For 10 crystals that contain sulfur we compute the density and longitudinal speed of sound with MACE-MPA-0+D3(BJ), using MACE, and collect the results in the table below. We derive the mean atomic mass from the formula alone, not from the calculations.

```
crystal	structure	density (g/cm³)	mean atomic mass (u)	longitudinal speed of sound (km/s)
LaLuS3	P2_1/m	5.523	82	4.010
BeCdSeS	P3m1	4.600	58	4.656
ZnAg2SiSO3	Pc	5.578	49	4.256
AlGaP2S8	C2	2.695	35	4.614
CuSiSbS	R3m	4.782	61	4.488
Li2SnS3	Cmc2_1	2.978	38	4.395
Be3Cd3Se5S	P3m1	5.013	66	3.950
Li4Sn2S5O	Cm	3.129	37	4.451
Ga2GeS	I-42d	4.605	61	4.571
Ga4Te2SeS	Pm	5.124	81	3.485
```

The density and the longitudinal speed of sound largely run against each other: where the density is higher, the longitudinal speed of sound is usually lower. Ga2GeS and Li2SnS3 depart from the trend. With a density of 4.605 g/cm³, Ga2GeS exceeds Li2SnS3 (2.978 g/cm³), yet the longitudinal speed of sound of Ga2GeS, 4.571 km/s, is higher than that of Li2SnS3, 4.395 km/s. The mean longitudinal speed of sound is 4.030 km/s among the 3 crystals that contain selenium and 4.398 km/s among the others.